Elastic constant C13 and minimum optical phonon frequency of crystals of space group P3m1 that contain carbon

A table of 16 crystals of space group P3m1 that contain carbon is given below, with the elastic constant C13 and minimum optical phonon frequency of each. These quantities were computed with SevenNet-l3i5, and SevenNet was used for the calculations.

```
crystal	C13 (GPa)	min. optical phonon at Γ (cm⁻¹)
ZrMoCN	283.4	97
NbWC	182.6	124
SiSnPbC	25.6	32
Si2SnPbC2	49.4	25
Ti3Mo3Si2C4	173.3	50
Si5SnC6	95.2	88
MoSi2C3	144.5	28
TaVMoC3	244.4	73
TiSi2SnC2	52.2	44
Si2GeSnC2	77.8	62
NbMo3CN3	216.6	65
Ti2NbAs2C	125.1	79
NbGeC2	122.3	39
VGaC2	104.1	65
SrZn2CO	42.0	18
TaGeSnC	77.6	55
```

When the crystals are compared in pairs, the one with the higher minimum optical phonon frequency usually also has the higher elastic constant C13. An exception to this tendency is formed by Si5SnC6 and Ti3Mo3Si2C4. The minimum optical phonon frequency of Si5SnC6 is higher (88 cm⁻¹ against 50 cm⁻¹), yet its elastic constant C13 (95.2 GPa) is lower than that of Ti3Mo3Si2C4 (173.3 GPa). The lowest minimum optical phonon frequency in this set, 18 cm⁻¹, belongs to SrZn2CO, and the highest minimum optical phonon frequency, 124 cm⁻¹, belongs to NbWC.